**Table of density and band gap for crystals of four elements**

For 6 crystals of four elements the density and band gap were computed with PBEsol, using VASP 6.6.1, and the results are listed below.

| crystal | density (g/cm³) | band gap (eV) |
|---|---|---|
| TaCr2MoN4 (Pmm2) | 9.9 | 0.00 |
| BiSbN2O (Cc) | 7.8 | 0.46 |
| Sr2RuPbO6 (I4/m) | 7.0 | 0.00 |
| Cu3SbTe3S (Cm) | 6.1 | 0.00 |
| LaCrTeO6 (P312) | 5.8 | 0.80 |
| Mg2Zn2SeS3 (Amm2) | 3.4 | 2.11 |

If you compare densities and band gaps, the crystals with the higher densities mostly have the smaller band gaps. The trend does not hold everywhere. BiSbN2O has a higher density than Cu3SbTe3S (7.8 g/cm³ vs. 6.1 g/cm³), and still its band gap (0.46 eV) is larger than that of Cu3SbTe3S (0.00 eV).

One caveat: whether all of these crystals can be made is not something this kind of calculation answers, and some exist only on paper.